Calculated net spin moments per atom for crystals that contain sulfur

Let us work through a set of 11 crystals that contain sulfur. Their net spin moments per atom were calculated with the unnamed plane-wave code at the r2SCAN level and are listed below. Keep in mind that the geometries come from an earlier relaxation with PBEsol. The mean atomic mass is not a result of the calculations. It follows directly from the chemical formula.

| crystal | net moment per atom (μB) | mean atomic mass (u) |
|---|---|---|
| MnHgSeS (R3m) | 0.000 | 92 |
| Cr4InAuS8 (F-43m) | 0.857 | 55 |
| MnZnSeS (R3m) | 0.000 | 58 |
| Mn2ZnS3 (Immm) | 1.648 | 45 |
| Nb4MnS8 (P6_3/mmc) | 0.270 | 53 |
| Fe4S3F5 (Cmcm) | 1.250 | 35 |
| Rb2VCS (P-6m2) | 0.313 | 53 |
| Ga2FeS4 (P-42m) | 0.571 | 46 |
| VIn2CS (P-6m2) | 0.184 | 65 |
| In2NiS4 (spinel) | 0.286 | 60 |
| Li12Mn4SO11 (Amm2) | 0.571 | 18 |

Now compare net spin moment per atom with mean atomic mass. On the whole, the crystals with a larger net spin moment per atom are the ones whose mean atomic mass is lower. An exception appears with Mn2ZnS3 and Li12Mn4SO11. Although Mn2ZnS3 has the larger net spin moment per atom (1.648 μB against 0.571 μB), its mean atomic mass of 45 u is higher than the 18 u of Li12Mn4SO11.